**Computed formation energy and density of states near the Fermi level of selected crystals that contain zirconium**

Below are the formation energy and density of states near the Fermi level of 12 crystals that contain zirconium. They were calculated, not measured. The method was PW91, and the program was SIESTA. The mean atomic mass depends only on the formula. It is not an output of the calculations.

```
crystal    structure  formation energy (eV/atom)  DOS within 0.2 eV of the Fermi level (states/eV per atom)  mean atomic mass (u)
ZrHf2CN2        Imm2                       -1.72                                                        0.3                 81.37
ZrTiN2         P-6m2                       -1.88                                                        0.3                 41.78
Zr4CN3        P4/mmm                       -1.80                                                        0.3                 52.37
ZrNbN2          R-3m                       -1.64                                                        0.4                 53.04
ZrTa2NbN4       P2/m                       -1.37                                                        0.4                 75.26
ZrTe       NiAs type                       -0.85                                                        0.4                109.41
ZrHfPtP       P2_1/m                       -1.15                                                        0.5                123.94
ZrMoN2          R-3m                       -1.21                                                        0.6                 53.80
ZrAlC2          R-3m                       -0.15                                                        0.6                 35.56
ZrHfNiP       P2_1/m                       -0.99                                                        0.7                 89.85
Li5Zr2          R-3m                        0.36                                                        0.7                 31.02
ZrHfCoP       P2_1/m                       -0.93                                                        0.8                 89.91
```

In most pairs of crystals, the one with the higher density of states near the Fermi level also has the higher formation energy. ZrMoN2 and ZrTe go against this tendency. ZrMoN2 has the higher density of states near the Fermi level, 0.6 states/eV per atom against 0.4 states/eV per atom. Yet its formation energy is lower, -1.21 eV/atom against -0.85 eV/atom.